What follows are 7 crystals of three elements with their formation energy, minimum optical phonon frequency and maximum zone-centre phonon frequency without LO shift. Every value comes from our own PBE+D3(BJ) calculations in GPAW.

| crystal | structure | formation energy (eV/atom) | min. optical phonon at Γ (cm⁻¹) | max. phonon at Γ, no LO shift (cm⁻¹) |
|---|---|---|---|---|
| Cd2AsBr | R3m | -0.318 | 28 | 208.4 |
| Cd2AsI | R3m | -0.281 | 28 | 208.5 |
| GaInSe2 | P-3m1 | -0.504 | 18 | 269.2 |
| GeSeS | C2/m | -0.261 | 82 | 346.5 |
| Be2BiBr | P3m1 | 0.237 | -63 | 486.8 |
| Ge2CO2 | I-4m2 | -0.685 | 168 | 791.6 |
| B4AsN3 | P-6m2 | 0.265 | -537 | 1567.4 |

The minimum optical phonon frequency and the formation energy mostly move in opposite directions here, with a few crystals out of step. An exception to watch for is GeSeS. Its minimum optical phonon frequency of 82 cm⁻¹ is above the 18 cm⁻¹ of GaInSe2, and still its formation energy (-0.261 eV/atom) is higher than that of GaInSe2 (-0.504 eV/atom). No crystal in the table has a formation energy above that of B4AsN3 (0.265 eV/atom) or below that of Ge2CO2 (-0.685 eV/atom).

Phonon frequencies below zero in this table are imaginary frequencies. They mean the structure is not stable in this form, so do not treat it as a finished result.